The table lists the volume per atom, product of resistivity and mean free path and density of 9 crystals of two elements, calculated with rSCAN in VASP 6.6.1.

```json
[
  {"crystal": "WMo", "structure": "CsCl type", "volume per atom (Å³)": 15.66, "resistivity × mean free path (×10⁻¹⁶ Ω m²)": 7.24, "density (g/cm³)": 14.83},
  {"crystal": "LiHg", "structure": "CsCl type", "volume per atom (Å³)": 17.83, "resistivity × mean free path (×10⁻¹⁶ Ω m²)": 9.07, "density (g/cm³)": 9.66},
  {"crystal": "CoTc", "structure": "P4/mmm", "volume per atom (Å³)": 12.00, "resistivity × mean free path (×10⁻¹⁶ Ω m²)": 5.02, "density (g/cm³)": 10.85},
  {"crystal": "AgPt", "structure": "P4/mmm", "volume per atom (Å³)": 16.18, "resistivity × mean free path (×10⁻¹⁶ Ω m²)": 8.90, "density (g/cm³)": 15.54},
  {"crystal": "AlCo", "structure": "CsCl type", "volume per atom (Å³)": 11.19, "resistivity × mean free path (×10⁻¹⁶ Ω m²)": 19.02, "density (g/cm³)": 6.37},
  {"crystal": "NiIr", "structure": "P4/mmm", "volume per atom (Å³)": 12.44, "resistivity × mean free path (×10⁻¹⁶ Ω m²)": 4.96, "density (g/cm³)": 16.75},
  {"crystal": "AuPt", "structure": "P4/mmm", "volume per atom (Å³)": 16.38, "resistivity × mean free path (×10⁻¹⁶ Ω m²)": 8.08, "density (g/cm³)": 19.88},
  {"crystal": "ZrRu", "structure": "CsCl type", "volume per atom (Å³)": 17.29, "resistivity × mean free path (×10⁻¹⁶ Ω m²)": 17.40, "density (g/cm³)": 9.23},
  {"crystal": "LiPb", "structure": "CsCl type", "volume per atom (Å³)": 22.34, "resistivity × mean free path (×10⁻¹⁶ Ω m²)": 8.46, "density (g/cm³)": 7.96}
]
```

Of the crystals listed, AlCo has the largest product of resistivity and mean free path, 19.02 ×10⁻¹⁶ Ω m², and NiIr has the smallest, 4.96 ×10⁻¹⁶ Ω m². There is a general tendency for the product of resistivity and mean free path to be smaller where the density is higher. Compare LiHg (density 9.66 g/cm³, product of resistivity and mean free path 9.07 ×10⁻¹⁶ Ω m²) with LiPb (density 7.96 g/cm³, product of resistivity and mean free path 8.46 ×10⁻¹⁶ Ω m²). The density is higher for LiHg, but the product of resistivity and mean free path is larger, contrary to the tendency.